**Point defects in crystals that contain silicon: maximum shift of a host atom and outward shift of the neighbours**

Below are the maximum shift of a host atom and outward shift of the neighbours of 10 point defects in crystals that contain silicon, all calculated in UPET at the PET-MAD-S 1.6 level.

| crystal | crystal structure | defect | max. shift of a host atom (Å) | mean outward shift of neighbours (Å) |
|---|---|---|---|---|
| Si3C | P-4m2 | Si vacancy (next to 2 C), cell of 31 atoms | 0.5 | 0.305 |
| TiPd2PtSi4 | Pm | Si-on-Pd antisite (11-fold site), cell of 32 atoms | 0.5 | −0.003 |
| Nb2MoSi6 | C222 | Mo vacancy, cell of 35 atoms | 0.1 | −0.033 |
| SiGe | Pmma | Si-on-Ge antisite, cell of 32 atoms | 0.0 | −0.041 |
| HfTiSi4 | Amm2 | Ti-on-Hf antisite, cell of 30 atoms | 0.1 | −0.044 |
| SiGeSn2 | P3m1 | Si-on-Ge antisite, cell of 36 atoms | 0.1 | −0.056 |
| YSi2 | P6/mmm | Si vacancy, cell of 23 atoms | 0.1 | −0.133 |
| Si2GeSn | P-4m2 | Si-on-Sn antisite, cell of 32 atoms | 0.2 | −0.183 |
| SiGe6Sn | R3m | Ge vacancy (site 6 of 6), cell of 31 atoms | 0.5 | −0.317 |
| Si7GeSn2 | Imm2 | Si vacancy (site 3 of 7), cell of 29 atoms | 0.4 | −0.355 |

The Si vacancy in Si3C has the largest outward shift of the neighbours in the table, 0.305 Å, and the Si vacancy in Si7GeSn2 the smallest, −0.355 Å. No clear link between maximum shift of a host atom and outward shift of the neighbours appears in these values. For the 4 crystals that contain tin, the outward shift of the neighbours averages −0.228 Å. For the others it averages 0.008 Å.